**Crystals of two elements: densities of states near the Fermi level**

Listed below are 7 crystals of two elements together with their densities of states near the Fermi level, as calculated in VASP at the mBEEF level. The crystal structures had been relaxed beforehand with a different method, r2SCAN. Unlike the other columns, the mean atomic mass is fixed by the formula and was not computed.

| crystal | structure | DOS within 0.2 eV of the Fermi level (states/eV per atom) | mean atomic mass (u) |
|---|---|---|---|
| Ti3Al | Pmmn | 0.83 | 42.6 |
| YS | rock salt | 0.44 | 60.5 |
| MoP | WC type | 0.38 | 63.5 |
| Ti3Sn | Pmmn | 1.06 | 65.6 |
| NiGe | Pnma | 0.30 | 65.7 |
| Cu3Pd | Cu3Au type | 0.37 | 74.3 |
| Au5Sn | R32 | 0.27 | 183.9 |

There is a tendency, rather than a strict rule, for a higher mean atomic mass to accompany a lower density of states near the Fermi level. One case running against this is Ti3Sn, whose mean atomic mass (65.6 u) exceeds that of YS (60.5 u) while its density of states near the Fermi level (1.06 states/eV per atom) is higher than that of YS (0.44 states/eV per atom). The density of states near the Fermi level ranges from 0.27 states/eV per atom for Au5Sn up to 1.06 states/eV per atom for Ti3Sn. The crystals Ti3Sn and NiGe have nearly the same mean atomic mass (65.6 u and 65.7 u) but clearly different densities of states near the Fermi level (1.06 states/eV per atom and 0.30 states/eV per atom).